For 8 crystals of space group R-3m that contain arsenic I ran PBE calculations in the unnamed plane-wave code. The table shows the resulting bulk modulus and density.

| crystal | bulk modulus (GPa) | density (g/cm³) |
|---|---|---|
| MgTl2As2 | 32.64 | 6.96 |
| As | 38.35 | 5.51 |
| Ga6As | 43.32 | 4.85 |
| MgIn2As2 | 46.55 | 5.21 |
| Ge3Sn3As8 | 53.42 | 5.46 |
| MgGa2As2 | 56.02 | 4.74 |
| MgAl2As2 | 59.97 | 3.46 |
| Al2AsP | 91.30 | 3.81 |

The density ranges from 3.46 g/cm³ for MgAl2As2 up to 6.96 g/cm³ for MgTl2As2. The bulk modulus and the density run against each other fairly well: a higher bulk modulus mostly means a lower density, with some exceptions.

One case that doesn't fit is Ge3Sn3As8 compared with Ga6As. The bulk modulus of Ge3Sn3As8 is 53.42 GPa and that of Ga6As is 43.32 GPa, but the density of Ge3Sn3As8 (5.46 g/cm³) is higher than the 4.85 g/cm³ of Ga6As. Going down the group (MgAl2As2 3.46 g/cm³, MgGa2As2 4.74 g/cm³, MgIn2As2 5.21 g/cm³, MgTl2As2 6.96 g/cm³), the density rises at every step.

Keep in mind that PBE tends to overestimate volumes a little, which makes the densities slightly too low.